# Crystals that contain antimony: volume per atom, shear modulus and Poisson's ratio

For 11 crystals that contain antimony, the volume per atom, shear modulus and Poisson's ratio were computed at the PET-OMat-S level with UPET. The results are collected in the table. Whether each of these crystals can actually be made is not shown by such calculations, and some are known only on paper.

```
crystal                volume per atom (Å³)  shear modulus (GPa)  Poisson's ratio
Fe4SbAs3S4 (P1)                       15.04                  100             0.23
GdNiSb (half-Heusler)                 21.90                   54             0.24
GaInSbN (P4/mmm)                      19.04                   34             0.29
Ga4BiSbAs2 (Pmm2)                     27.68                   29             0.24
Sr2Mg3CdBi2Sb2 (Cm)                   31.89                   20             0.26
GeSb (rock salt)                      24.76                   19             0.37
Ag12Sn3Sb (Fmm2)                      19.55                   17             0.39
Mg6AuSb (Amm2)                        22.15                   15             0.34
Mg2SbBr (P-6m2)                       30.65                    8             0.39
Cs3SbAsBr9 (P3m1)                     39.49                    5             0.28
Na3SbSe4 (I-43m)                      27.01                    3             0.42
```

Of all entries, the Poisson's ratio is highest for Na3SbSe4 (0.42) and lowest for Fe4SbAs3S4 (0.23). Where the shear modulus is higher, the Poisson's ratio is, as a rule, lower. This tendency is not followed by GeSb and Cs3SbAsBr9. Although GeSb has the higher shear modulus (19 GPa against 5 GPa), its Poisson's ratio is higher (0.37 against 0.28).